Density, mean nearest-neighbour distance and formation energy of crystals of space group P4/mmm

The table lists the density, mean nearest-neighbour distance and formation energy of 13 crystals of space group P4/mmm, calculated with PET-OMat-S in UPET.

| crystal | density (g/cm³) | mean nearest-neighbour distance (Å) | formation energy (eV/atom) |
|---|---|---|---|
| FeCo2SnC | 8.962 | 2.07 | -0.0075 |
| NbAlCN | 5.812 | 2.18 | -0.5304 |
| Zr3TiN4 | 6.749 | 2.21 | -1.7682 |
| Mg6Zn2BN | 2.888 | 2.36 | -0.0419 |
| TlCu4S3 | 6.491 | 2.46 | -0.2189 |
| HfTaRu4Si4 | 9.529 | 2.47 | -0.5285 |
| Al2NiCu | 5.816 | 2.52 | -0.4434 |
| Fe2NiIr | 11.993 | 2.52 | 0.0340 |
| InPd5P | 10.108 | 2.55 | -0.5593 |
| In2PN | 6.585 | 2.58 | 0.4139 |
| Ti2AlRu | 6.048 | 2.69 | -0.5028 |
| IrW | 20.564 | 2.78 | -0.2804 |
| AgAu2Sn | 12.989 | 2.88 | -0.0976 |

At 0.4139 eV/atom, the formation energy of In2PN is the highest in the table. At -1.7682 eV/atom, that of Zr3TiN4 is the lowest. Across these crystals, the mean nearest-neighbour distance varies without a clear dependence on the formation energy.